6 films with (110) faces listed. Their electron affinity, surface energy relative to the bulk and H2 and ionisation energy were calculated with PBE, run in GPAW 26.7.0.

\begin{tabular}{lrrrrr}
\hline
crystal & crystal structure & film & electron affinity (eV) & surface energy against bulk and H2 (J/m²) & ionisation energy (eV) \\
\hline
Sn(110) & diamond & 11.7 Å, H-capped & 4.43 & 0.46 & 4.536 \\
SiGe2Sn(110) & I-42d & 8.4 Å, H-capped & 3.57 & 0.34 & 4.590 \\
SiGe(110) & zinc blende & 17.8 Å, H-capped & 3.58 & 0.24 & 4.460 \\
Si(110) & diamond & 7.7 Å, H-capped & 3.55 & 0.14 & 4.784 \\
Si2Sn(110) & Imma & 9.7 Å, H-capped & 3.62 & 0.13 & 4.804 \\
SiC(110) & zinc blende & 4.7 Å, H-capped & 2.52 & -0.09 & 5.240 \\
\hline
\end{tabular}

As ionisation energy goes up, surface energy relative to the bulk and H2 mostly goes down. A few rows do not fit. Sn(110) is an exception with respect to SiGe(110). Its ionisation energy is higher (4.536 eV against 4.460 eV), but its surface energy relative to the bulk and H2 is higher (0.46 J/m² against 0.24 J/m²). Ionisation energy runs from 4.460 eV for SiGe(110) up to 5.240 eV for SiC(110).